Overview of mean nearest-neighbour distance and density in crystals that contain hafnium

For 7 crystals that contain hafnium, the mean nearest-neighbour distance and density were calculated with PET-OMAD-S+D3(BJ) using UPET, and the results are given below.

| crystal | structure | mean nearest-neighbour distance (Å) | density (g/cm³) |
|---|---|---|---|
| ZrHf2GeO8 | Amm2 | 1.95 | 8.48 |
| HfTiO4 | I-4m2 | 1.97 | 6.48 |
| ZrHf3O8 | Pmm2 | 2.05 | 9.75 |
| Zr3HfO8 | Cmmm | 2.08 | 6.45 |
| HfSnC2 | Cm | 2.15 | 8.65 |
| HfO2 | fluorite | 2.17 | 11.15 |
| Cs2HfS3 | P2_1/m | 2.73 | 5.54 |

The data give no sign of a clear connection between density and mean nearest-neighbour distance.